This table covers 7 point defects in crystals that contain germanium. Their maximum shift of a host atom and outward shift of the neighbours were calculated with Tersoff using LAMMPS 22 Jul 2025.

```
crystal  crystal structure                                                                             defect  max. shift of a host atom (Å)  mean outward shift of neighbours (Å)
SiGe7                 Pmm2  Ge vacancy (site 1 of 5), +3% biaxial strain in the (100) plane, cell of 31 atoms                            0.3                                 0.219
Si7Ge                  R3m                                         Si vacancy (site 4 of 7), cell of 31 atoms                            0.8                                 0.167
Si3Ge13                 Cm                                        Ge vacancy (site 1 of 10), cell of 31 atoms                            0.1                                 0.096
SiGe3                 P3m1                                         Ge vacancy (site 2 of 6), cell of 31 atoms                            0.1                                 0.081
Si9Ge                  R3m                                  Ge-on-Si antisite (site 2 of 9), cell of 30 atoms                            0.0                                 0.034
SiGe                    Cm                                  Ge-on-Si antisite (site 2 of 6), cell of 36 atoms                            0.0                                 0.033
Si5Ge3                Cmm2                        Si-on-Ge antisite (next to 1 Ge and 3 Si), cell of 32 atoms                            0.0                                −0.034
```

In most cases, a crystal whose outward shift of the neighbours is larger also has a larger maximum shift of a host atom. Against the trend, the Ge vacancy in SiGe7 combines a larger outward shift of the neighbours than the Si vacancy in Si7Ge (0.219 Å versus 0.167 Å) with a smaller maximum shift of a host atom (0.3 Å versus 0.8 Å). In this set the outward shift of the neighbours is largest for the Ge vacancy in SiGe7 (0.219 Å) and smallest for the Si-on-Ge antisite in Si5Ge3 (−0.034 Å).